For 6 films with (100) faces that contain silicon we calculated the surface energy, density of states near the Fermi level, mean nearest-neighbour distance and work function with PBE in SIESTA 5.4.2. The values are set out in the following table.

| crystal | crystal structure | film | surface energy (J/m²) | DOS within 0.2 eV of the Fermi level (states/eV per atom) | mean nearest-neighbour distance (Å) | work function (eV) |
|---|---|---|---|---|---|---|
| NiPtSiGe(100) | Pmn2_1 | 3.6 Å | 1.2 | 0.608 | 2.4026 | 4.74 |
| NiPtSi2(100) | Pmn2_1 | 7.0 Å | 1.7 | 0.434 | 2.3307 | 4.71 |
| NiSi(100) | Pnma | 10.2 Å | 2.2 | 0.417 | 2.2980 | 4.65 |
| PdPtSi2(100) | Pmn2_1 | 7.1 Å | 1.5 | 0.371 | 2.4109 | 4.62 |
| ZrCo2Si2(100) | I4/mmm | 3.7 Å | 2.5 | 0.947 | 2.3341 | 4.35 |
| HfCoNiSi2(100) | I-4m2 | 5.5 Å | 2.5 | 0.992 | 2.3419 | 4.33 |

Broadly, work function and surface energy move in opposite directions: where the work function is larger, the surface energy is usually lower. Compare NiPtSi2(100) with PdPtSi2(100): work function 4.71 eV against 4.62 eV, surface energy 1.7 J/m² against 1.5 J/m². Here the larger work function comes with a higher surface energy, contrary to the tendency.